BLYP calculations in VASP 6.6.1 supplied the densities of states near the Fermi level of the 11 crystals of three elements in the following table. The structures used here come from an earlier relaxation carried out with PBE. Mean atomic masses were obtained from the formulae rather than computed.

\begin{tabular}{lrrr}
\hline
crystal & structure & mean atomic mass (u) & DOS within 0.2 eV of the Fermi level (states/eV per atom) \\
\hline
VHI & P6\_3/mmc & 60 & 1.24 \\
CoIr2Ru & C2/m & 136 & 1.18 \\
Cr2AlC & P6\_3/mmc & 36 & 0.84 \\
InPt5Pb & P4/mmm & 185 & 0.45 \\
ZrAlN2 & P-3m1 & 37 & 0.25 \\
NbWO4 & I-4m2 & 57 & 0.25 \\
InAuTe2 & R3m & 142 & 0.25 \\
W3SiGe5 & Fmm2 & 105 & 0.25 \\
InAuSe & Cmme & 130 & 0.21 \\
InAuS & Cmme & 115 & 0.17 \\
MnCrB8 & C2/m & 19 & 0.17 \\
\hline
\end{tabular}

Averaged over the 3 crystals that contain gold, the density of states near the Fermi level is 0.21 states/eV per atom, against 0.58 states/eV per atom for the others. Ordering the crystals by mean atomic mass does not bring the density of states near the Fermi level into any recognisable order.